## Calculated band gap, ionisation energy and electron affinity of sheets that contain tellurium

Below are the band gap, ionisation energy and electron affinity of 9 sheets that contain tellurium. All values come from LDA calculations run in SIESTA 5.4.2. The crystal structures were relaxed beforehand with rev-vdW-DF2.

```
crystal             form  band gap (eV)  ionisation energy (eV)  electron affinity (eV)
W2Te3Se         2 layers           0.96                     4.8                    3.85
WTe2            3 layers           0.96                     4.9                    3.94
WTeSe           2 layers           1.10                     5.1                    3.96
WMoTe4          2 layers           1.03                     5.1                    4.04
MoTe2           3 layers           0.84                     5.0                    4.20
GeBi2Te4        2 layers           0.64                     5.0                    4.39
GeSnSb4Te8  single layer           0.57                     5.0                    4.42
SnSb2Te4    single layer           0.70                     5.1                    4.44
GaBi2SbTe6  single layer           0.26                     5.3                    5.02
```

The band gap is largest for WTeSe (1.10 eV) and smallest for GaBi2SbTe6 (0.26 eV). Crystals with a larger band gap mostly have a smaller electron affinity.

WTeSe departs from this pattern relative to W2Te3Se. Its band gap is larger, 1.10 eV against 0.96 eV, while its electron affinity is larger, 3.96 eV against 3.85 eV. Of the crystals, 3 contain antimony. Their mean band gap is 0.51 eV, compared with 0.92 eV for the remainder.